Computed band gaps for a set of crystals of space group C222 that contain oxygen

For 7 crystals of space group C222 that contain oxygen, the band gaps listed here were obtained from calculations with LDA+U, carried out in SIESTA 5.4.2. Before these calculations, the structures were relaxed with a different method, PBEsol. It should be understood that the mean atomic mass follows from the formula and is not a calculated result.

| crystal | band gap (eV) | mean atomic mass (u) |
|---|---|---|
| Si2SnO6 | 3.211 | 30 |
| ZrSi2O6 | 4.941 | 27 |
| Si2GeO6 | 4.453 | 25 |
| Ti2SiO6 | 3.925 | 24 |
| TiSi2O6 | 4.441 | 22 |
| Si2CO6 | 5.937 | 18 |
| SiC2O6 | 6.370 | 16 |

As a rule, the mean atomic mass and the band gap move in opposite directions in this table, although individual crystals may depart from this. An exception is found in ZrSi2O6 and Ti2SiO6. The mean atomic mass of ZrSi2O6 is higher (27 u against 24 u), but its band gap, at 4.941 eV, is larger than that of Ti2SiO6, at 3.925 eV. The largest band gap in the table belongs to SiC2O6 (6.370 eV). The smallest is that of Si2SnO6 (3.211 eV).